This table gives calculated values of the density of states near the Fermi level and mean nearest-neighbour distance for 13 films that contain palladium. The calculations were carried out with PBE in VASP.

| crystal | crystal structure | film | DOS within 0.2 eV of the Fermi level (states/eV per atom) | mean nearest-neighbour distance (Å) |
|---|---|---|---|---|
| Pd2Pt(001) | I4/mmm | 5.9 Å | 2.27 | 2.77 |
| Pd3Pt2(100) | – | 8 Å, Pd at the surface | 2.02 | 2.71 |
| PdPt(101) | – | 11 Å, Pd at the surface | 2.00 | 2.77 |
| Ni3Pd2(100) | C2/m | 3.7 Å | 1.73 | 2.50 |
| AuPd(11-20) | R-3m | 4.3 Å | 1.12 | 2.77 |
| Ti2Pd3(001) | Cmcm | 4.6 Å | 0.93 | 2.53 |
| NiPdBiSb(11-20) | P3m1 | 6.2 Å | 0.75 | 2.61 |
| AuPdSn2(10-10) | – | 15 Å, Sn at the surface | 0.45 | 2.76 |
| NiPdSi2(100) | Pmn2_1 | 8.5 Å | 0.42 | 2.32 |
| PdSn(100) | Pnma | 9.3 Å | 0.42 | 2.71 |
| PdSe2(100) | Pa-3 | 9.3 Å | 0.42 | 2.48 |
| Ni2Pd2Si3Sn(010) | – | 11 Å, Sn at the surface | 0.41 | 2.39 |
| PdPtSi2(100) | Pmn2_1 | 7.2 Å | 0.41 | 2.40 |

In general, the mean nearest-neighbour distance is larger where the density of states near the Fermi level is higher, with some exceptions. A case that does not fit is that of Ni3Pd2(100) and AuPdSn2(10-10). The density of states near the Fermi level is 1.73 states/eV per atom for Ni3Pd2(100) and 0.45 states/eV per atom for AuPdSn2(10-10), and the mean nearest-neighbour distance is 2.50 Å and 2.76 Å, so the crystal with the higher density of states near the Fermi level here has the smaller mean nearest-neighbour distance.

Another case that runs against the tendency involves Pd3Pt2(100) and AuPd(11-20). The density of states near the Fermi level is higher for Pd3Pt2(100), at 2.02 states/eV per atom, than for AuPd(11-20), at 1.12 states/eV per atom, whereas the mean nearest-neighbour distance is smaller for Pd3Pt2(100) (2.71 Å) than for AuPd(11-20) (2.77 Å). The mean density of states near the Fermi level is 1.68 states/eV per atom among the 4 crystals that contain platinum and 0.74 states/eV per atom among those that do not.